The table brings together 6 mercury-doped crystals and their change in volume per atom, density of states near the Fermi level and distance to the site's neighbours, every figure the result of a calculation with PBEsol, run in the unnamed plane-wave code.

| crystal | crystal structure | defect | change in volume (%) | DOS within 0.4 eV of the Fermi level (states/eV per atom) | mean distance to neighbours (Å) |
|---|---|---|---|---|---|
| InAgSe2 | P4/nmm | Hg-doped, cell of 32 atoms | 0.8 | 0.29 | 2.874 |
| Ga4FeCo3 | P4/mmm | Hg-doped, cell of 32 atoms | 3.4 | 0.69 | 2.637 |
| In5As3N2 | R3m | Hg-doped, cell of 30 atoms | 0.0 | 0.16 | 2.541 |
| ThAl4C4 | I4/m | Hg-doped, cell of 27 atoms | 2.3 | 0.28 | 2.295 |
| Al2GaCo3 | P4/mmm | Hg-doped, cell of 24 atoms | 2.6 | 0.53 | 2.558 |
| SrGa2Au2 | Cmme | Hg-doped, cell of 30 atoms | 1.6 | 0.43 | 2.803 |

No crystal in the table has a density of states near the Fermi level above that of Hg-doped Ga4FeCo3, which comes to 0.69 states/eV per atom, and none falls below that of Hg-doped In5As3N2, at 0.16 states/eV per atom. A larger change in volume per atom tends to go with a higher density of states near the Fermi level in this table. The comparison of Hg-doped ThAl4C4 with Hg-doped InAgSe2 goes against the trend. With 2.3 % to 0.8 %, Hg-doped ThAl4C4 has the larger change in volume per atom, but with 0.28 states/eV per atom to 0.29 states/eV per atom, its density of states near the Fermi level is the lower of the two.